# Computed volume per atom, formation energy, band gap and density of crystals that contain chlorine

This table lists the volume per atom, formation energy, band gap and density of 18 crystals that contain chlorine, as calculated with PBEsol in GPAW.

<table>
<tr><th>crystal</th><th>structure</th><th>volume per atom (Å³)</th><th>formation energy (eV/atom)</th><th>band gap (eV)</th><th>density (g/cm³)</th></tr>
<tr><td>Li2AuCl3</td><td>Cmcm</td><td>18.42</td><td>−1.2374</td><td>1.70</td><td>4.77</td></tr>
<tr><td>Li2BrCl</td><td>P3m1</td><td>22.64</td><td>−1.7574</td><td>5.00</td><td>2.37</td></tr>
<tr><td>NaCuICl</td><td>P4/mmm</td><td>23.08</td><td>−0.8855</td><td>0.00</td><td>4.48</td></tr>
<tr><td>MgTlCl3</td><td>P6_3/mmc</td><td>24.62</td><td>−1.5396</td><td>4.20</td><td>4.52</td></tr>
<tr><td>RbKCu2Br3Cl3</td><td>Cm</td><td>25.66</td><td>−1.0663</td><td>0.00</td><td>3.87</td></tr>
<tr><td>Na2PdBr3Cl</td><td>Amm2</td><td>26.44</td><td>−1.1669</td><td>0.73</td><td>3.84</td></tr>
<tr><td>CsScBrCl2</td><td>P4/mmm</td><td>27.48</td><td>−1.9450</td><td>0.00</td><td>3.97</td></tr>
<tr><td>CsMgCl3</td><td>P6_3/mmc</td><td>27.48</td><td>−2.0475</td><td>5.23</td><td>3.18</td></tr>
<tr><td>CaCdAsCl</td><td>P-6m2</td><td>27.82</td><td>−1.0695</td><td>0.00</td><td>3.92</td></tr>
<tr><td>K3GaCl6</td><td>Fm-3m</td><td>28.58</td><td>−1.6498</td><td>3.45</td><td>2.32</td></tr>
<tr><td>ZrTaCl6</td><td>Fm-3m</td><td>28.80</td><td>−1.3572</td><td>0.00</td><td>3.49</td></tr>
<tr><td>Cs2GaTlCl6</td><td>Fm-3m</td><td>30.49</td><td>−1.5366</td><td>2.10</td><td>4.10</td></tr>
<tr><td>Cs2GeSnBr3Cl3</td><td>Pmmm</td><td>32.99</td><td>−1.3828</td><td>0.00</td><td>4.04</td></tr>
<tr><td>CsRbPb2Cl6</td><td>P4/mmm</td><td>35.14</td><td>−1.5252</td><td>1.75</td><td>4.00</td></tr>
<tr><td>CsRbTlBiCl6</td><td>F-43m</td><td>35.76</td><td>−1.4456</td><td>1.64</td><td>3.92</td></tr>
<tr><td>Cs2BrCl</td><td>P4/mmm</td><td>36.13</td><td>−1.9543</td><td>4.68</td><td>4.38</td></tr>
<tr><td>CsPbIBrCl</td><td>Pmmm</td><td>41.58</td><td>−1.3680</td><td>1.22</td><td>4.65</td></tr>
<tr><td>Rb5PCl2</td><td>P4/mmm</td><td>55.19</td><td>−0.9707</td><td>0.63</td><td>1.99</td></tr>
</table>

Density ranges from 1.99 g/cm³ for Rb5PCl2 to 4.77 g/cm³ for Li2AuCl3. No clear relation between volume per atom and density can be seen in this table. For reference, the density equals the mean atomic mass over the volume per atom, and a factor of 1.6605 converts u/Å³ to g/cm³.

Measured band gaps are usually larger than those calculated with PBEsol.